The outward shift of the neighbours and defect formation energy of point defects in crystals that contain oxygen

Calculations with PET-OMat-S in UPET supplied the outward shift of the neighbours and defect formation energy for the 20 point defects in crystals that contain oxygen listed here.

| crystal | crystal structure | defect | mean outward shift of neighbours (Å) | defect formation energy (eV) |
|---|---|---|---|---|
| HfTi2N2O | I4mm | Ti-on-Hf antisite, cell of 30 atoms | -0.02 | -0.10 |
| SiO2 | C222_1 | O vacancy (site 2 of 3), cell of 35 atoms | -0.46 | 0.63 |
| TaNbO5 | C2/m | Nb-on-Ta antisite, cell of 28 atoms | 0.01 | 1.19 |
| MgZnO2 | R-3m | Mg-on-Zn antisite, −1.5% biaxial strain in the (0001) plane, cell of 28 atoms | -0.03 | -2.91 |
| Ca2Pt3O8 | R-3m | Ca vacancy, cell of 25 atoms | 0.10 | 7.79 |
| ZrO2 | P4_2/nmc | O vacancy, cell of 23 atoms | -0.05 | 0.77 |
| MgZnCd2O4 | Pm | Mg-on-Zn antisite, cell of 32 atoms | -0.01 | -2.40 |
| LaYAlGaO6 | R3 | Ga-on-La antisite, cell of 40 atoms | -0.39 | 5.99 |
| AlInSn2O6 | R3 | In vacancy, cell of 39 atoms | 0.12 | 0.36 |
| YTaO4 | P2_1 | Y vacancy, cell of 23 atoms | 0.19 | 12.12 |
| Al2O3 | C2/m | Al vacancy (4-fold site), cell of 29 atoms | 0.12 | 11.94 |
| ReO3 | ReO3 type | O vacancy, cell of 31 atoms | 0.06 | 1.66 |
| MgSb2O6 | P4_2/mnm | Mg vacancy, cell of 35 atoms | 0.04 | 9.67 |
| YScO3 | R3c | Y vacancy, cell of 29 atoms | 0.30 | 12.73 |
| Li2TaNbO6 | R3 | Li-on-Ta antisite, cell of 40 atoms | 0.11 | 12.22 |
| Ga2O3 | R-3c | O vacancy, cell of 39 atoms | -0.10 | 1.57 |
| ZrHfO4 | P2_1 | Hf-on-Zr antisite, cell of 24 atoms | -0.01 | -0.31 |
| TaNbAg2O6 | R-3 | Nb-on-Ta antisite, cell of 40 atoms | 0.01 | 1.18 |
| MgZn3O4 | R3m | Zn-on-Mg antisite, cell of 32 atoms | 0.02 | 2.34 |
| ZrHf2TiO8 | P-42m | Hf vacancy, cell of 47 atoms | 0.21 | 15.79 |

The spread in outward shift of the neighbours is bounded by the O vacancy in SiO2, at -0.46 Å, and the Y vacancy in YScO3, at 0.30 Å. A higher defect formation energy usually goes along with a larger outward shift of the neighbours, although the pattern is not strict. The tendency does not hold everywhere. For the Ga-on-La antisite in LaYAlGaO6, the defect formation energy is 5.99 eV, above the 0.36 eV of the In vacancy in AlInSn2O6, but the outward shift of the neighbours of the Ga-on-La antisite in LaYAlGaO6, -0.39 Å, is smaller than that of the In vacancy in AlInSn2O6, 0.12 Å. All defects are taken to be neutral. Their energies are given for atoms exchanged with the pure elements.